Calculated volume per atom and density of crystals that contain tin

This table summarizes volume per atom and density of 14 crystals that contain tin, as computed at the PBE level with the unnamed code. The formula alone determines the mean atomic mass listed in the table.

```
crystal,structure,volume per atom (Å³),mean atomic mass (u),density (g/cm³)
SnPb3Se4,Pm-3m,29.53,132.0,7.4
SnTe,P4/nmm,33.96,123.2,6.0
Sn2Se,P6/mmm,26.95,105.5,6.5
Ag3SnSe,Pm-3m,26.17,104.3,6.6
Sn2TeO,P6/mmm,25.25,95.3,6.3
SnSe2,P6mm,26.27,92.2,5.8
SiSn2,P6/mmm,24.29,88.5,6.0
SnSe4,P-43m,26.83,86.9,5.4
Cu3Sn2,Pm-3m,22.81,85.6,6.2
Sn4SeS3,Cm,26.48,81.2,5.1
SnO,Cmc2_1,19.21,67.4,5.8
Ca2Sn2N,Pmm2,23.43,66.3,4.7
Sr2SnB6,Fm-3m,14.14,39.9,4.7
Ga2SnH6,Fm-3m,11.83,29.4,4.1
```

With 7.4 g/cm³, the density of SnPb3Se4 is the highest in the set. At the other end, Ga2SnH6 has 4.1 g/cm³. The data show a tendency for density to be higher where mean atomic mass is higher. Compared with Cu3Sn2, SnSe2 has a higher mean atomic mass (92.2 u versus 85.6 u) and yet a lower density (5.8 g/cm³ versus 6.2 g/cm³). SnSe2 is less dense than Cu3Sn2 despite its heavier atoms because each atom takes up more room, 26.27 Å³ against 22.81 Å³. Density is mean atomic mass divided by volume per atom, so the larger volume accounts for the difference.